### A comparison of gap between filled and empty levels and maximum atomic spin moment across point defects in crystals that contain zinc

This table summarizes calculated values of gap between filled and empty levels and maximum atomic spin moment for 9 point defects in crystals that contain zinc. Each value comes from HSE06, as implemented in VASP 6.6.1. All calculations start from crystal structures that were first relaxed with r2SCAN.

```
crystal	crystal structure	defect	gap between filled and empty levels (eV)	max. spin moment of an atom (μB)
Zn2CdO3	Cm	25% Mn	0.394	4.491
LiZnPS4	I-4	Si-doped, cell of 35 atoms	0.179	0.127
MgZn6Te2Se5	R3m	Sb-doped, cell of 42 atoms	0.371	0.431
Mg5ZnO6	C2/m	10% Cu	2.958	0.727
Zn2Sn3O8	P6_3mc	Zn vacancy (4-fold site), cell of 25 atoms	1.427	0.528
ZnS	P6_3mc	Re-doped, cell of 48 atoms	1.143	0.654
ZnSe	wurtzite	C-doped, cell of 36 atoms	0.000	0.498
Mg3ZnGe2O8	R-3m	In-doped, cell of 28 atoms	0.000	0.230
ZnTe	zinc blende	Ti-doped, cell of 32 atoms	1.879	1.586
```

On the whole, the gap between filled and empty levels is larger where the maximum atomic spin moment is larger, although the trend is not strict. Not every pair follows this pattern. Although Zn2CdO3 with 25% Mn has a larger maximum atomic spin moment than Mg5ZnO6 with 10% Cu, 4.491 μB versus 0.727 μB, its gap between filled and empty levels of 0.394 eV is smaller than that of Mg5ZnO6 with 10% Cu, which is 2.958 eV.